**Table of mean nearest-neighbour distance and density of states near the Fermi level for films that contain chromium**

Below are 10 films that contain chromium. Their mean nearest-neighbour distance and density of states near the Fermi level were computed at the r2SCAN level with VASP 6.6.1.

| crystal | crystal structure | film | mean nearest-neighbour distance (Å) | DOS within 0.2 eV of the Fermi level (states/eV per atom) |
|---|---|---|---|---|
| CrB4(010) | Pnnm | 8.2 Å | 1.7594 | 0.3 |
| CrO2(100) | P4_2/mnm | 6.6 Å | 1.8380 | 0.4 |
| NbCrO4(100) | I-4m2 | 5.8 Å | 1.8930 | 0.1 |
| Nb2Cr2CN(110) | P4mm | 4.3 Å | 2.0553 | 0.5 |
| HfTiCrN3(010) | Imm2 | 4.3 Å | 2.0870 | 0.3 |
| Nb2CrCN2(010) | Imm2 | 6.5 Å | 2.0946 | 0.4 |
| Sr2CrO4(001) | I4/mmm | 6.3 Å | 2.1199 | 0.5 |
| CrP2(100) | C2/m | 7.1 Å | 2.3073 | 0.5 |
| Cr2In(100) | I4/mmm | 9.0 Å | 2.3604 | 0.6 |
| CrMoSi2(001) | P2_1 | 14.1 Å | 2.3800 | 0.8 |

Compare any two crystals in the table. In most cases, the one with the higher density of states near the Fermi level also has the larger mean nearest-neighbour distance. An exception to the trend: CrO2(100) has a higher density of states near the Fermi level than HfTiCrN3(010) (0.4 states/eV per atom against 0.3 states/eV per atom), but a smaller mean nearest-neighbour distance (1.8380 Å against 2.0870 Å). The mean nearest-neighbour distance ranges from 1.7594 Å for CrB4(010) to 2.3800 Å for CrMoSi2(001). So CrMoSi2(001) has the largest value, and CrB4(010) has the smallest.